### Point defects in crystals that contain titanium: distance to the site's neighbours and change in volume per atom

We calculated the distance to the site's neighbours and change in volume per atom of 15 point defects in crystals that contain titanium with GFN1-xTB, using tblite, and collected the results in the table below.

```
crystal  crystal structure                                             defect  mean distance to neighbours (Å)  change in volume (%)
Ti2C                 Fd-3m                                              25% S                             2.31                   7.2
Ti4C3                 R-3m                         Zn-doped, cell of 28 atoms                             2.32                  -2.0
TiVCN                  R3m                                            14.3% O                             2.09                   0.3
TiS2                 Fd-3m                                           12.5% Se                             2.52                   1.0
HfTi4N5               R-3m                                               5% O                             2.17                   0.2
Ti2CN                 Cmmm                                           6.25% Sn                             2.13                  -1.5
Ti4CN3                Cmmm                                            8.33% F                             2.22                   1.6
TiC              rock salt                         Hf-doped, cell of 32 atoms                             2.24                   1.3
Ti                     hcp                                           5.56% Ga                             2.95                  -2.3
Ti4C3N               Pm-3m                          V-doped, cell of 32 atoms                             2.17                  -2.3
ZrTi4N5               I4/m                          P-doped, cell of 30 atoms                             2.35                   4.8
Ti2N              I4_1/amd                          S-doped, cell of 30 atoms                             2.34                   3.8
TiN                 I4/mmm  6.25% C, −0.75% biaxial strain in the (001) plane                             2.09                   0.4
Ti3N2                 R-3c                                              25% C                             2.12                   1.5
Ti8C5                 R-3m                                           3.12% Zr                             2.25                   0.3
```

Averaged over the 9 crystals that contain nitrogen, the distance to the site's neighbours is 2.19 Å. For the others it is 2.43 Å. The distance to the site's neighbours does not follow the change in volume per atom in any clear way.